This record gives calculated density, formation energy and mean nearest-neighbour distance for 15 crystals of four elements. The calculations were run in SevenNet with SevenNet-l3i5. The mean atomic mass listed was obtained from the formula of each crystal.

\begin{tabular}{lrrrrr}
\hline
crystal & structure & mean atomic mass (u) & density (g/cm³) & formation energy (eV/atom) & mean nearest-neighbour distance (Å) \\
\hline
Al2SiGeO7 & Cm & 24 & 3.75 & -2.53 & 1.7123 \\
Sc2TiSiO7 & Cm & 25 & 3.33 & -3.22 & 1.7909 \\
YScTi2O6 & P3m1 & 33 & 4.81 & -3.03 & 2.1096 \\
Mg2ZnCdO4 & C2/m & 36 & 5.59 & -1.89 & 2.1435 \\
HfSi2SnO8 & P2 & 40 & 5.92 & -2.44 & 1.8310 \\
Ca4AgAuO6 & C2/m & 47 & 5.44 & -1.96 & 2.2267 \\
HfGeSn2O8 & Pm & 51 & 6.35 & -2.02 & 2.0068 \\
YScIn2N4 & P2/m & 52 & 6.64 & -0.79 & 2.3384 \\
BaTi2PbO6 & Pmm2 & 54 & 6.71 & -2.70 & 2.0365 \\
CoNi2Pd3Si3 & I-4m2 & 64 & 7.44 & -0.13 & 2.3986 \\
Rb2CdPbCl6 & P4/mmm & 70 & 3.48 & -1.49 & 2.8882 \\
HfCoNiSi2 & C2/m & 70 & 8.66 & -0.78 & 2.3674 \\
Ba2PbBiO6 & C2/m & 79 & 7.74 & -1.77 & 2.3188 \\
KLaRu2Se6 & P4/mmm & 85 & 5.86 & -0.66 & 2.6442 \\
AuPdSnSb & P3m1 & 136 & 10.07 & -0.31 & 2.7948 \\
\hline
\end{tabular}

In most cases, the crystals with the higher mean atomic mass also showed the higher density. The trend did not hold for Rb2CdPbCl6 compared with HfSi2SnO8. Although Rb2CdPbCl6 had the higher mean atomic mass (70 u versus 40 u), its density (3.48 g/cm³) was lower than that of HfSi2SnO8 (5.92 g/cm³). Although Rb2CdPbCl6 had heavier atoms than HfSi2SnO8, it was less dense. The volume per atom explained this: 33.551 Å³ for Rb2CdPbCl6 and 11.260 Å³ for HfSi2SnO8. As density is mean atomic mass over volume per atom, the volume difference was the reason. Another departure from the tendency was recorded for KLaRu2Se6 against BaTi2PbO6. Although KLaRu2Se6 had the higher mean atomic mass of the two (85 u versus 54 u), its density was lower than that of BaTi2PbO6 (5.86 g/cm³ versus 6.71 g/cm³). The lower density of KLaRu2Se6 compared with BaTi2PbO6 came from its volume per atom of 24.196 Å³, against 13.269 Å³. Density equals mean atomic mass divided by volume per atom, so the larger volume outweighed the heavier atoms of KLaRu2Se6. Averaged over the 3 crystals that contain tin, the density was 7.45 g/cm³. For the rest it was 5.79 g/cm³.